### Table of surface energy, band gap, electron affinity and mean nearest-neighbour distance for films with (001) faces that contain oxygen

Listed here are 8 films with (001) faces that contain oxygen with their surface energy, band gap, electron affinity and mean nearest-neighbour distance. These are calculated values, obtained with r2SCAN in VASP, not measurements.

```
crystal         crystal structure    film  surface energy (J/m²)  band gap (eV)  electron affinity (eV)  mean nearest-neighbour distance (Å)
Sr2PdO3(001)                 Immm  19.1 Å                    0.7           0.55                     2.4                                2.184
SnO2(001)                   Fd-3m   8.9 Å                    1.0           1.61                     4.9                                2.071
Sc2TaNbO8(001)               Immm  10.3 Å                    0.7           2.46                     4.9                                1.975
BaO2(001)                  I4/mmm  10.1 Å                    0.3           2.89                     1.8                                1.887
SiGeO4(001)                P2_1/c   9.4 Å                    1.9           3.34                     4.1                                1.723
MgO(001)                rock salt   8.3 Å                    1.1           4.25                     1.2                                2.090
Al2Si2O7(001)                C2/c   8.8 Å                    1.6           5.46                     1.5                                1.633
CsClO4(001)                 F-43m   8.1 Å                    0.1           6.42                     1.1                                1.753
```

Broadly, the band gap moves against the electron affinity: a larger electron affinity mostly goes with a smaller band gap. Compare Sc2TaNbO8(001) with Sr2PdO3(001): the electron affinity of Sc2TaNbO8(001) is larger (4.9 eV against 2.4 eV), while its band gap is larger (2.46 eV against 0.55 eV). This runs against the tendency. Of the crystals listed, CsClO4(001) has the largest band gap, at 6.42 eV, and Sr2PdO3(001) has the smallest band gap, at 0.55 eV.